Films that contain silicon: minimum direct gap and surface energy relative to the bulk and H2

Below are the minimum direct gap and surface energy relative to the bulk and H2 of 6 films that contain silicon. All values come from LDA calculations run in VASP 6.6.1.

```
crystal         crystal structure              film  minimum direct gap (eV)  surface energy against bulk and H2 (J/m²)
SiC(110)              zinc blende   4.6 Å, H-capped                    2.758                                      −0.17
SiGe2Sn(11-20)               P3m1   4.1 Å, H-capped                    2.737                                       0.23
SiGe2(100)                 Pmn2_1   3.9 Å, H-capped                    2.048                                       0.20
SiGe(100)                    Pmma   9.9 Å, H-capped                    1.015                                       0.20
SiGeSn2(11-20)                R3m   8.4 Å, H-capped                    0.914                                       0.10
Si2Ge3Sn(010)                Imm2  18.0 Å, H-capped                    0.396                                       0.21
```

Here the surface energy relative to the bulk and H2 shows no consistent relation to the minimum direct gap. Although their minimum direct gaps are close (2.758 eV for SiC(110), 2.737 eV for SiGe2Sn(11-20)), the surface energy relative to the bulk and H2 of SiC(110) is −0.17 J/m² and that of SiGe2Sn(11-20) is 0.23 J/m². The minimum direct gap is largest for SiC(110) (2.758 eV) and smallest for Si2Ge3Sn(010) (0.396 eV).